The table lists electron affinity and minimum direct gap for 9 sheets that contain tellurium. We compute all values with rVV10 in Quantum ESPRESSO.

```
crystal              form  electron affinity (eV)  minimum direct gap (eV)
Sc2TeSe2     single layer                    4.74                    1.319
WMoTe4       single layer                    3.94                    1.020
GeSnBi4Te8   single layer                    4.51                    0.968
WTe2             2 layers                    3.78                    0.957
YSiTe3           2 layers                    4.85                    0.923
SnSb2Te4     single layer                    4.48                    0.855
GeBi2Te4         2 layers                    4.44                    0.585
PbBi2Te4         2 layers                    4.63                    0.551
PbAs2Te2Se2      2 layers                    4.67                    0.475
```

The electron affinity and the minimum direct gap vary here without any clear connection. Sc2TeSe2 has the largest minimum direct gap in the table, at 1.319 eV, and PbAs2Te2Se2 the smallest, at 0.475 eV.